Calculations with G0W0@PBE in VASP supplied the band gaps shown for the 8 crystals with the zinc-blende structure in this table. Before these calculations, each structure was relaxed with LDA. The mean atomic mass in the table is not a calculated result but follows directly from the chemical formula.

```
crystal  band gap (eV)  mean atomic mass (u)
CdSe               1.4                    96
GaP                2.1                    50
GaSb               1.0                    96
CdTe               1.6                   120
GaAs               1.6                    72
AlN                4.8                    20
SrO                3.9                    52
BeTe               2.7                    68
```

As a rule, though with exceptions, a crystal whose band gap is larger has a lower mean atomic mass. Among the crystals that break the pattern are CdTe and CdSe, where a larger band gap for CdTe (1.6 eV against 1.4 eV) goes with a higher mean atomic mass (120 u against 96 u). The band gap ranges from 1.0 eV for GaSb to 4.8 eV for AlN. Replacing one element by the next one down its group lowers the band gap at every step: GaP 2.1 eV, GaAs 1.6 eV, GaSb 1.0 eV. The 3 crystals that contain gallium have a mean band gap of 1.6 eV, while the remaining ones average 2.9 eV.